# Crystals that contain iron: formation energy, degree of spin polarisation near the Fermi level, net spin moment per atom and density of states near the Fermi level

The data set covers 12 crystals that contain iron. For each crystal it gives formation energy, degree of spin polarisation near the Fermi level, net spin moment per atom and density of states near the Fermi level, calculated with PBEsol using the unnamed plane-wave code.

```
crystal             formation energy (eV/atom)  degree of spin polarisation (%)  net moment per atom (μB)  DOS within 0.2 eV of the Fermi level (states/eV per atom)
Fe3Ag (Cu3Au type)                       0.363                            63.30                     1.884                                                       0.99
Fe3CoCuPd (Amm2)                         0.063                            52.98                     1.627                                                       0.67
FeCoNiPt (Pmmm)                         -0.130                            39.94                     1.391                                                       0.73
Fe4N (R-3m)                              0.040                             2.66                     1.304                                                       1.05
Fe2IrSn (F-43m)                          0.014                             9.95                     1.284                                                       0.56
FeCo2Pd4 (R-3m)                          0.066                            70.80                     1.137                                                       1.01
Fe2Ni5 (R-3m)                            0.021                            55.32                     1.126                                                       1.38
MnAlFeCo (F-43m)                        -0.256                            96.42                     0.751                                                       1.01
Fe3TeO6 (R3)                            -1.085                            46.28                     0.410                                                       0.70
Y2AlFe2Sb (Amm2)                        -0.342                            10.78                     0.408                                                       1.01
Fe2O3 (R-3c)                            -1.305                            99.05                     0.400                                                       0.78
FeRuBi2O6 (R3)                          -1.109                            27.76                     0.393                                                       0.64
```

A larger net spin moment per atom tends to go with a higher formation energy. FeCoNiPt and FeCo2Pd4 are one exception to this. The net spin moment per atom of FeCoNiPt is larger (1.391 μB against 1.137 μB). Its formation energy is lower (-0.130 eV/atom against 0.066 eV/atom). The 3 crystals that contain oxygen have a mean net spin moment per atom of 0.401 μB. The others have a mean of 1.212 μB. Y2AlFe2Sb and Fe2O3 have nearly the same net spin moment per atom, 0.408 μB and 0.400 μB. Their formation energies differ clearly, at -0.342 eV/atom and -1.305 eV/atom.